For 9 crystals that contain nickel, maximum atomic spin moment, Fermi velocity and density of states near the Fermi level were calculated with rev-vdW-DF2, using VASP. The results are collected below.

| crystal | structure | max. spin moment of an atom (μB) | mean Fermi velocity (×10⁵ m/s) | DOS within 0.2 eV of the Fermi level (states/eV per atom) |
|---|---|---|---|---|
| FeNiAsCl | Pmm2 | 2.43 | 1.6 | 1.0 |
| NiPd3 | Cu3Au type | 0.77 | 2.6 | 1.8 |
| NiPt3 | Cu3Au type | 0.61 | 3.0 | 1.6 |
| MnNiS2 | R3m | 2.37 | 2.6 | 0.8 |
| FeNi | WC type | 2.37 | 3.1 | 1.0 |
| FeNi2 | I4/mmm | 2.55 | 3.5 | 0.9 |
| FeNiSe2 | P-4m2 | 1.34 | 2.4 | 0.9 |
| NiO2 | Fmmm | 0.49 | 1.9 | 1.1 |
| Ni2Pt | I4/mmm | 0.67 | 2.8 | 1.6 |

FeNi2 and NiO2 mark the two ends of the range in maximum atomic spin moment, with 2.55 μB and 0.49 μB. Density of states near the Fermi level and maximum atomic spin moment mostly change in opposite directions, with higher densities of states near the Fermi level going along with smaller maximum atomic spin moments. NiPd3 and NiO2 go against this. NiPd3 has the higher density of states near the Fermi level (1.8 states/eV per atom against 1.1 states/eV per atom), yet its maximum atomic spin moment, 0.77 μB, is larger than that of NiO2, 0.49 μB. A mean maximum atomic spin moment of 2.17 μB holds for the 4 crystals that contain iron. The rest average 0.98 μB.